## Computed values of maximum atomic spin moment and gap between filled and empty levels in point defects in crystals that contain oxygen

The table lists maximum atomic spin moment and gap between filled and empty levels for 9 point defects in crystals that contain oxygen. All values were calculated with r2SCAN in the unnamed code. The crystal structures were relaxed beforehand with PBEsol.

\begin{tabular}{lrrrr}
\hline
crystal & crystal structure & defect & max. spin moment of an atom (μB) & gap between filled and empty levels (eV) \\
\hline
Cr2O3 & R-3c & P-doped, cell of 40 atoms & 2.339 & 0.83 \\
Ta3VO10 & Pm & 10\% N & 0.700 & 0.00 \\
Ta2O5 & Cmmm & 20\% N, +0.8\% biaxial strain in the (001) plane & 0.569 & 0.62 \\
MgZnO2 & P3m1 & 16.7\% Mn & 3.948 & 0.00 \\
LaLuY2O6 & Pm & Hf-doped, cell of 30 atoms & 0.070 & 0.56 \\
AlGa2InO6 & Cm & Cd-doped, cell of 30 atoms & 0.181 & 0.00 \\
ZnGeO3 & R-3 & Ge vacancy, cell of 39 atoms & 0.465 & 0.00 \\
AlPO4 & I-4 & Al-on-P antisite, −1\% biaxial strain in the (001) plane, cell of 30 atoms & 0.394 & 1.03 \\
LuV4AgO12 & P-1 & V interstitial, cell of 37 atoms & 1.015 & 0.26 \\
\hline
\end{tabular}

In this table, the maximum atomic spin moment and the gap between filled and empty levels show no clear relation.